**Computed density of states near the Fermi level and maximum atomic spin moment: crystals of space group P-6**

PBEsol calculations in VASP give the density of states near the Fermi level and maximum atomic spin moment shown below for 8 crystals of space group P-6. These calculations use structures relaxed with PBE.

| crystal | DOS within 0.2 eV of the Fermi level (states/eV per atom) | max. spin moment of an atom (μB) |
|---|---|---|
| Mn3Ni3BiP2 | 0.746 | 2.83 |
| Ba2CuSe3 | 0.800 | 0.24 |
| Ti3Co3SiGe2 | 0.817 | 0.04 |
| Mn3Ni3AsP2 | 0.684 | 2.48 |
| Mn3Ni3SbP2 | 0.729 | 2.48 |
| Mn3Pt3SbP2 | 0.497 | 3.59 |
| Mn3Ni3GeP2 | 0.605 | 2.62 |
| Ba2CuS3 | 0.693 | 0.32 |

The highest density of states near the Fermi level belongs to Ti3Co3SiGe2 (0.817 states/eV per atom), the lowest to Mn3Pt3SbP2 (0.497 states/eV per atom). Broadly, a crystal with a larger maximum atomic spin moment has a lower density of states near the Fermi level. This does not hold for Mn3Ni3BiP2 and Mn3Ni3AsP2. Although Mn3Ni3BiP2 has the larger maximum atomic spin moment (2.83 μB against 2.48 μB), its density of states near the Fermi level of 0.746 states/eV per atom is higher than the 0.684 states/eV per atom of Mn3Ni3AsP2. Averaged over the 5 crystals that contain phosphorus, the density of states near the Fermi level is 0.652 states/eV per atom. For the rest it is 0.770 states/eV per atom. Down the group, the density of states near the Fermi level rises at each step: Mn3Ni3AsP2 0.684 states/eV per atom, Mn3Ni3SbP2 0.729 states/eV per atom, Mn3Ni3BiP2 0.746 states/eV per atom. These calculations say nothing about whether all of the crystals can be made. Some are known only on paper.